Films with (100) faces: calculated density of states near the Fermi level, net spin moment per atom and work function

For 9 films with (100) faces, the density of states near the Fermi level, net spin moment per atom and work function were calculated with CP2K at the LDA level. The results are given in the table. Prior to these calculations, the structures were relaxed with PBEsol.

| crystal | crystal structure | film | DOS within 0.2 eV of the Fermi level (states/eV per atom) | net moment per atom (μB) | work function (eV) |
|---|---|---|---|---|---|
| MgMnGe(100) | – | 8 Å, Mg at the surface | 0.755 | 0.82 | 4.26 |
| V5Se2O8(100) | – | 11 Å, Se at the surface | 0.485 | 0.34 | 5.23 |
| MnGaNi2(100) | I4/mmm | 7.5 Å | 0.721 | 1.07 | 4.52 |
| VO2(100) | rutile | 4.5 Å | 0.402 | 0.33 | 5.83 |
| MnAlGe(100) | P4/nmm | 7.7 Å | 0.618 | 0.85 | 4.58 |
| CaCo2P2(100) | I4/mmm | 7.6 Å | 0.537 | 0.00 | 4.36 |
| CaMn2Ge2(100) | I4/mmm | 3.9 Å | 0.967 | 1.29 | 3.87 |
| Mn2Fe3(100) | C2/m | 5.7 Å | 1.446 | 2.35 | 3.42 |
| Cr2SbAs(100) | Pmn2_1 | 7.3 Å | 0.695 | 1.42 | 4.65 |

Among the crystals listed, the net spin moment per atom is largest for Mn2Fe3(100), at 2.35 μB, and smallest for CaCo2P2(100), at 0.00 μB. Where the density of states near the Fermi level is higher, the net spin moment per atom is mostly larger too. A departure from this tendency is seen for MgMnGe(100) and Cr2SbAs(100). Although the density of states near the Fermi level of MgMnGe(100) (0.755 states/eV per atom) is higher than that of Cr2SbAs(100) (0.695 states/eV per atom), its net spin moment per atom is smaller, at 0.82 μB against 1.42 μB. The mean net spin moment per atom is 1.28 μB for the 5 crystals that contain manganese and 0.52 μB for those that do not.